We report the net spin moment per atom, volume per atom and formation energy of 18 crystals of three elements. The values were obtained from PBE calculations in VASP. The column for mean atomic mass is derived from the formula, not from the calculations.

```
crystal    structure  net moment per atom (μB)  volume per atom (Å³)  mean atomic mass (u)  formation energy (eV/atom)
MgV2O4          Imma                     0.571                 10.73                 27.17                      -2.358
Fe2CoO4        F-43m                     1.164                 10.50                 33.52                      -1.071
Nb4NiSi3      I4/mcm                     0.004                 15.18                 64.32                      -0.632
Al2CoNi         Cmcm                     0.101                 11.89                 42.90                      -0.611
ZrGa4Co         Cmcm                     0.000                 16.08                 71.51                      -0.375
V4Co7Ge6       Im-3m                     0.307                 12.77                 61.89                      -0.210
YGa9Co      P6_3/mmc                     0.000                 17.85                 70.49                      -0.210
Ti6Mn6B        Fd-3m                     0.303                 13.44                 48.28                      -0.184
Mn3AlB2     P6_3/mmc                     0.882                 10.63                 35.57                      -0.163
Fe5Ir7B3        Pmma                     0.000                 12.33                110.48                      -0.141
MnFe2Ni9       P-3m1                     1.209                 11.20                 57.91                      -0.103
NiPdBi2         Amm2                     0.000                 20.69                145.77                      -0.098
La2VFe16         R3m                     1.793                 14.06                 64.33                       0.035
Co3NiCu2          Cm                     0.915                 11.26                 60.43                       0.069
Mn2Tl5Ge5       Cmcm                     0.000                 24.68                124.58                       0.142
Fe3Re2C     P4_12_12                     0.000                 11.50                 91.99                       0.214
La2Cr7Ni      I4_1md                     0.000                 16.54                 70.05                       0.367
CoCu2Ag       P6/mmm                     0.431                 16.30                 73.47                       0.541
```

On the whole, the mean atomic mass and the volume per atom rise together, with a higher mean atomic mass mostly matching a larger volume per atom. The tendency does not hold for Fe3Re2C and Nb4NiSi3. Although Fe3Re2C has a higher mean atomic mass, 91.99 u compared with 64.32 u, its volume per atom of 11.50 Å³ is smaller than the 15.18 Å³ of Nb4NiSi3. The volume per atom is largest for Mn2Tl5Ge5 and smallest for Fe2CoO4. PBE tends to give slightly too large volumes. This makes the calculated densities slightly too low.